## Crystals of four elements: Young's modulus, elastic constant C11 and maximum zone-centre phonon frequency without LO shift

The table lists Young's modulus, elastic constant C11 and maximum zone-centre phonon frequency without LO shift for 20 crystals of four elements. All values were calculated with PET-OMat-S in UPET 0.3.1.

| crystal | structure | Young's modulus (GPa) | C11 (GPa) | max. phonon at Γ, no LO shift (cm⁻¹) |
|---|---|---|---|---|
| CoNiC2O6 | R-3 | 171 | 270.6 | 1392.32 |
| LaZrTaO6 | P312 | 142 | 256.4 | 711.03 |
| Cr4GaTlC2 | P-6m2 | 203 | 231.1 | 641.12 |
| Hf4Ti3C3N4 | I4mm | 408 | 453.0 | 625.09 |
| ZrHf3CN3 | R3m | 365 | 430.6 | 593.51 |
| ZrHf2CN2 | I4mm | 383 | 441.5 | 568.12 |
| MgTiIn2N4 | P-6m2 | 125 | 219.1 | 557.27 |
| Li2FeCuO4 | I-4m2 | 202 | 255.5 | 540.85 |
| LaFeSO2 | P4/mmm | 141 | 217.5 | 443.83 |
| ZrHfAl2Ni2 | P-62m | 155 | 212.7 | 353.87 |
| MgZn2SeS2 | I-4m2 | 68 | 103.3 | 349.86 |
| BaNi2AsP | I4mm | 76 | 125.3 | 321.62 |
| AlNi4CuSe8 | F-43m | 77 | 107.9 | 316.32 |
| Zn4TeSeS2 | P-4m2 | 70 | 102.9 | 295.36 |
| TiTaCuRu | P4mm | 188 | 288.6 | 278.89 |
| FeCo3Ni3Pd | P4mm | 205 | 240.3 | 263.43 |
| Mn2NiAuAs2 | R3m | 57 | 122.8 | 250.64 |
| Ga2InBiAs2 | P3m1 | 46 | 58.7 | 224.58 |
| ZnCd4Te4Se | R3m | 38 | 59.6 | 178.88 |
| ZnSnSeS | P4/mmm | 72 | 100.1 | 138.96 |

The trend is positive. A higher maximum zone-centre phonon frequency without LO shift usually comes with a higher elastic constant C11. Not every pair fits. For MgTiIn2N4, the maximum zone-centre phonon frequency without LO shift is 557.27 cm⁻¹, higher than the 278.89 cm⁻¹ of TiTaCuRu. Its elastic constant C11 of 219.1 GPa is lower than the 288.6 GPa of TiTaCuRu. Compare ZrHf2CN2 and MgTiIn2N4. Their maximum zone-centre phonon frequencies without LO shift are 568.12 cm⁻¹ and 557.27 cm⁻¹, nearly equal. Their elastic constants C11 are 441.5 GPa and 219.1 GPa, clearly apart.